## A data brief on films that contain phosphorus: minimum direct gap, electron affinity and ionisation energy

Listed here are 9 films that contain phosphorus together with their minimum direct gap, electron affinity and ionisation energy. The values come from PBE+D3(BJ) calculations run in VASP 6.6.1. These calculations start from structures that had already been relaxed with PBE.

```
crystal          crystal structure                     film  minimum direct gap (eV)  electron affinity (eV)  ionisation energy (eV)
Al5As2P3(11-20)                R3m                    4.0 Å                      2.2                    3.74                     5.9
Al3PN2(110)                 Cmc2_1                   15.1 Å                      2.6                    3.30                     5.7
Al2AsP(11-20)                  R3m                    9.9 Å                      1.2                    4.58                     5.5
Al4InAs2P3(010)                 Cm                    6.0 Å                      0.7                    4.93                     5.4
GaP(10-10)                wurtzite                    6.7 Å                      1.6                    3.77                     5.3
ZnGeP2(110)                  I-42d                    7.8 Å                      1.1                    4.61                     5.3
In5AsP4(100)                  Imm2                    8.5 Å                      1.1                    4.03                     5.2
In2AsP(11-20)                 P3m1                   10.7 Å                      1.0                    4.17                     5.1
Al2InSbP2(010)                   –  12 Å, Sb at the surface                      0.9                    4.12                     4.4
```

Among these crystals, Al4InAs2P3(010) has the largest electron affinity (4.93 eV) and Al3PN2(110) the smallest (3.30 eV). As a rule, the electron affinity is smaller where the minimum direct gap is larger, though the trend is not strict. For ZnGeP2(110) and Al2InSbP2(010), the relation is reversed. The minimum direct gap of ZnGeP2(110) is larger (1.1 eV against 0.9 eV), but its electron affinity is larger (4.61 eV against 4.12 eV).